This table gives effective hole mass, effective electron mass and minimum direct gap for 14 crystals that contain lanthanum. Calculations done in CP2K at the PBE level. Before these runs, all structures were relaxed with PBEsol. Mean atomic mass was taken from the chemical formula. No calculation involved.

```
crystal    structure  mean atomic mass (u)  hole mass (mₑ)  electron mass (mₑ)  minimum direct gap (eV)
LaLuAl2O6      I-42m                    46            1.06                0.64                     3.81
LaYTa2O8          C2                    60            2.13                1.27                     4.10
LaTaS2O2        R-3m                    69            0.88                0.38                     0.60
KLaTi2O6        Pmm2                    37            1.37                0.59                     2.05
NaLaZr2O6      I-42m                    44            1.22                1.14                     3.80
La2ScAlO6        R-3                    45            1.00                1.27                     4.66
LaScZnO4        I4mm                    45            0.70                0.64                     1.49
LaLu3O6         P3m1                    76            1.26                1.27                     4.16
LaLuAl2O6      Fm-3m                    46            0.78                0.45                     3.22
LaScAl2O6      I-42m                    33            1.02                1.23                     3.07
NaLaHf2O6      I-42m                    61            1.24                1.06                     4.17
LaScPbO4        I4mm                    65            0.85                0.48                     2.12
LaLuTa2O8         C2                    67            2.07                1.39                     4.09
LaSbO4          Pbcn                    54            1.34                0.55                     3.09
```

The minimum direct gap of La2ScAlO6 is the largest here, 4.66 eV. That of LaTaS2O2 is the smallest, 0.60 eV. Where the minimum direct gap is larger, the effective electron mass is mostly larger as well. Not all pairs follow. For LaLuAl2O6 (Fm-3m), minimum direct gap is 3.22 eV and effective electron mass is 0.45 mₑ. For LaScZnO4, minimum direct gap is 1.49 eV and effective electron mass is 0.64 mₑ. So the larger minimum direct gap comes with the smaller effective electron mass here. LaScAl2O6 and LaSbO4 have nearly the same minimum direct gap (3.07 eV and 3.09 eV). Their effective electron masses differ clearly: 1.23 mₑ and 0.55 mₑ. Some of these crystals exist only on paper. Whether all of them can be made is not shown by these calculations.